Calculations with PBEsol in VASP 6.6.1 were carried out for 13 films with (001) faces, and the resulting density of states near the Fermi level and maximum atomic spin moment are tabulated below.

\begin{tabular}{lrrrr}
\hline
crystal & crystal structure & film & DOS within 0.2 eV of the Fermi level (states/eV per atom) & max. spin moment of an atom (μB) \\
\hline
Co3Cu2(001) & – & 9 Å, Cu at the surface & 1.037 & 1.58 \\
MnO(001) & rock salt & 6.5 Å & 0.371 & 4.26 \\
CoCu3(001) & Cmcm & 3.5 Å & 1.102 & 1.66 \\
AlCoRu(001) & Cmcm & 4.2 Å & 1.371 & 1.56 \\
NiAu(001) & C2/m & 12.9 Å & 1.242 & 0.51 \\
GdP(001) & rock salt & 17.0 Å & 0.100 & 6.80 \\
Co(001) & fcc & 15.6 Å & 1.163 & 1.81 \\
MnFeCo4(001) & – & 8 Å, Mn at the surface & 1.118 & 3.19 \\
Ni2CuPt(001) & – & 8 Å, Pt at the surface & 1.420 & 0.36 \\
CoPt(001) & P2/m & 12.9 Å & 1.141 & 1.91 \\
Ti2CrN3(001) & Immm & 13.1 Å & 0.382 & 2.11 \\
Fe2Co3(001) & C2/m & 4.0 Å & 1.001 & 2.72 \\
LaMnSi2(001) & Cmcm & 8.0 Å & 0.636 & 2.80 \\
\hline
\end{tabular}

A tendency is seen for the density of states near the Fermi level to be lower in crystals whose maximum atomic spin moment is larger. This does not hold for MnFeCo4(001) and Ti2CrN3(001). The maximum atomic spin moment of MnFeCo4(001) is larger, 3.19 μB against 2.11 μB, while its density of states near the Fermi level is higher, 1.118 states/eV per atom against 0.382 states/eV per atom. In addition, CoPt(001) deviates from the tendency when compared with Co3Cu2(001). Its maximum atomic spin moment is larger (1.91 μB compared with 1.58 μB), whereas its density of states near the Fermi level is higher than that of Co3Cu2(001) (1.141 states/eV per atom compared with 1.037 states/eV per atom). A mean density of states near the Fermi level of 1.133 states/eV per atom is found for the 7 crystals that contain cobalt, compared with 0.692 states/eV per atom for the rest. The highest density of states near the Fermi level in the table is found for Ni2CuPt(001) (1.420 states/eV per atom), the lowest for GdP(001) (0.100 states/eV per atom).